# Calculated outward shift of the neighbours, maximum shift of a host atom and defect formation energy for point defects in crystals that contain aluminium

Each row is one of 8 point defects in crystals that contain aluminium. The columns give the outward shift of the neighbours, maximum shift of a host atom and defect formation energy. These are calculated values (PET-OMAD-S, UPET).

| crystal | crystal structure | defect | mean outward shift of neighbours (Å) | max. shift of a host atom (Å) | defect formation energy (eV) |
|---|---|---|---|---|---|
| Al3GaSb2P2 | P-4m2 | Al-on-Ga antisite, cell of 32 atoms | 0.0 | 0.0 | 0.02 |
| Al2Cu | antifluorite | Al vacancy, cell of 47 atoms | 0.0 | 0.0 | 1.87 |
| Ti3Al5 | Pmmm | Ti-on-Al antisite (site 2 of 4), cell of 32 atoms | 0.0 | 0.0 | 0.17 |
| AlAg | WC type | Ag-on-Al antisite, cell of 36 atoms | 0.0 | 0.1 | -0.09 |
| AlIn2Sb3 | I-4m2 | Sb-on-In antisite, cell of 30 atoms | 0.1 | 0.1 | 1.01 |
| AlGa7Au4 | Amm2 | Au vacancy (next to 2 Al and 6 Ga), cell of 23 atoms | -0.2 | 0.3 | 1.64 |
| AlIn3PN3 | Pm | P-on-In antisite (site 2 of 3), cell of 32 atoms | -0.4 | 0.5 | -1.17 |
| V3Al3N8 | P-6 | Al-on-V antisite, cell of 28 atoms | 0.1 | 0.8 | 0.84 |

In this table, maximum shift of a host atom and defect formation energy show no clear relation.

Defect energies here refer to the pure elements as the source and sink of atoms. The defects are neutral.